# Mean nearest-neighbour distance, surface energy and minimum direct gap of films with (100) faces

For 8 films with (100) faces, the table gives mean nearest-neighbour distance, surface energy and minimum direct gap. The values come from r2SCAN calculations run in VASP 6.6.1.

```
crystal        crystal structure   film  mean nearest-neighbour distance (Å)  surface energy (J/m²)  minimum direct gap (eV)
NaBF4(100)                  Cmcm  3.4 Å                                1.545                    0.2                     8.73
TiGeO4(100)              P-42_1m  9.1 Å                                1.850                    1.0                     2.54
SnO2(100)                 rutile  7.3 Å                                2.025                    1.5                     2.32
ZrHfS4(100)                I-4m2  7.6 Å                                2.442                    0.4                     1.56
Pb2SeS(100)               P4/nmm  6.4 Å                                2.699                    0.5                     1.30
InCl(100)                   Cmcm  6.4 Å                                2.744                    0.2                     2.16
AlIn2Sb3(100)              I-4m2  9.2 Å                                2.751                    0.5                     1.08
InI(100)                    Cmcm  9.5 Å                                3.192                    0.1                     2.04
```

The mean nearest-neighbour distance is largest for InI(100) and smallest for NaBF4(100), at 3.192 Å and 1.545 Å respectively. Crystals with a larger mean nearest-neighbour distance mostly have a smaller minimum direct gap. InCl(100) and ZrHfS4(100) go against this: InCl(100) has the larger mean nearest-neighbour distance of the two (2.744 Å against 2.442 Å), yet its minimum direct gap is larger, 2.16 eV against 1.56 eV.